Collected below are 14 films with (010) faces that contain antimony and their band gap and mean nearest-neighbour distance, each value the result of a PBEsol calculation in VASP.

| crystal | crystal structure | film | band gap (eV) | mean nearest-neighbour distance (Å) |
|---|---|---|---|---|
| Ga4Sb3As(010) | Cm | 6.4 Å | 0.000 | 2.55 |
| Al6SbAsP4(010) | Cm | 6.0 Å | 0.000 | 2.38 |
| ReSb4(010) | P-1 | 6.5 Å | 0.000 | 2.61 |
| AlGa3Sb4(010) | Cm | 10.8 Å | 0.440 | 2.64 |
| Sb4Te3S3(010) | Cm | 6.1 Å | 0.000 | 2.60 |
| GaIn2Sb3(010) | Imm2 | 6.8 Å | 0.000 | 2.74 |
| AuPdSn4Sb4(010) | – | 12 Å, Sb at the surface | 0.000 | 2.78 |
| B3SbAs2(010) | Imm2 | 10.5 Å | 0.000 | 2.09 |
| GaAlSb2(010) | Cm | 8.3 Å | 0.000 | 2.71 |
| AlGa2Sb3(010) | Imm2 | 6.5 Å | 0.000 | 2.65 |
| MgIn2Sb(010) | Cm | 8.2 Å | 0.000 | 2.97 |
| In2BiSb(010) | P2_1/m | 4.8 Å | 0.000 | 3.11 |
| Al6SbAs3P2(010) | Cm | 6.0 Å | 0.000 | 2.40 |
| Ga3Sb2P(010) | Imm2 | 12.5 Å | 0.221 | 2.45 |

No clear pattern links mean nearest-neighbour distance and band gap among these crystals.